# Formation energy and maximum atomic spin moment, crystals of space group C222

Formation energy and maximum atomic spin moment were calculated for 11 crystals of space group C222 with PBE in GPAW 26.7.0 and are collected below. The mean atomic mass column comes from the formula, not from the calculations.

```
crystal,formation energy (eV/atom),mean atomic mass (u),max. spin moment of an atom (μB)
Cr2MoSn6,0.319,101.4,2.8
TiCr2Ge6,-0.077,65.3,1.1
Mn2SeS,-0.527,55.2,4.0
MgZn8CuO10,-1.404,38.5,0.6
ZrTi2MoO8,-2.748,34.2,1.3
Ti2TaNbO8,-2.800,41.5,0.5
Ti3VO8,-2.813,26.9,0.9
Ti3NbO8,-2.920,30.4,0.1
Ti3TaO8,-2.952,37.7,0.2
ZrTi2NbO8,-2.997,34.0,0.2
HfTi2NbO8,-2.999,41.3,0.2
```

Where the maximum atomic spin moment is larger, the formation energy is mostly higher too. Counterexample: maximum atomic spin moment of ZrTi2NbO8 is larger than that of Ti3NbO8 (0.2 μB, 0.1 μB), yet the formation energy of ZrTi2NbO8 is lower (-2.997 eV/atom, -2.920 eV/atom). Range of maximum atomic spin moment: from 0.1 μB for Ti3NbO8 to 4.0 μB for Mn2SeS.